Table of band gaps for crystals that contain strontium

This table collects calculated values of band gaps for 7 crystals that contain strontium. The calculations used WC as implemented in Elk. Before these calculations, the structures were relaxed with PBEsol. Unlike the other columns, the mean atomic mass requires no calculation beyond the formula.

| crystal | mean atomic mass (u) | band gap (eV) |
|---|---|---|
| SrCaF4 (P4/nmm) | 34 | 7.1 |
| SrSe (rock salt) | 83 | 2.0 |
| BaSrTi2O6 (Imm2) | 42 | 2.0 |
| KSr2AsBr2 (P-6m2) | 75 | 0.6 |
| Sr3SbN (Pm-3m) | 80 | 0.2 |
| BaSrBi6 (P4/mmm) | 185 | 0.0 |
| SrCd4Ir (Pmma) | 122 | 0.0 |

The mean atomic mass and the band gap broadly run in opposite directions. One exception is SrSe. Its mean atomic mass of 83 u exceeds the 75 u of KSr2AsBr2, but its band gap (2.0 eV) is larger than that of KSr2AsBr2 (0.6 eV).